For 7 crystals that contain lanthanum, the Debye temperature, elastic constant C12, density of states near the Fermi level and longitudinal speed of sound given below were calculated with PBEsol, using Quantum ESPRESSO.

\begin{tabular}{lrrrrr}
\hline
crystal & structure & elastic Debye temperature (K) & C12 (GPa) & DOS within 0.2 eV of the Fermi level (states/eV per atom) & longitudinal speed of sound (km/s) \\
\hline
LaAl3Ag2 & P6/mmm & 365 & 55.5 & 0.297 & 5.16 \\
LaGa2 & P6/mmm & 336 & 41.6 & 0.551 & 4.72 \\
La3AlN & Pm-3m & 310 & 34.3 & 0.515 & 4.71 \\
La3PbC & Pm-3m & 255 & 30.4 & 0.540 & 3.97 \\
La3AlP & Pm-3m & 253 & 8.8 & 0.652 & 4.37 \\
LaCu2 & P6/mmm & 204 & 88.0 & 0.598 & 3.73 \\
La3In & Cu3Au type & 183 & 33.3 & 1.308 & 3.16 \\
\hline
\end{tabular}

The highest and lowest values of the density of states near the Fermi level are those of La3In (1.308 states/eV per atom) and LaAl3Ag2 (0.297 states/eV per atom). In general, the Debye temperature is lower where the density of states near the Fermi level is higher. Contrary to this tendency, the Debye temperature of LaGa2 (336 K) is higher than that of La3AlN (310 K), even though the density of states near the Fermi level of LaGa2 (0.551 states/eV per atom) is higher than that of La3AlN (0.515 states/eV per atom).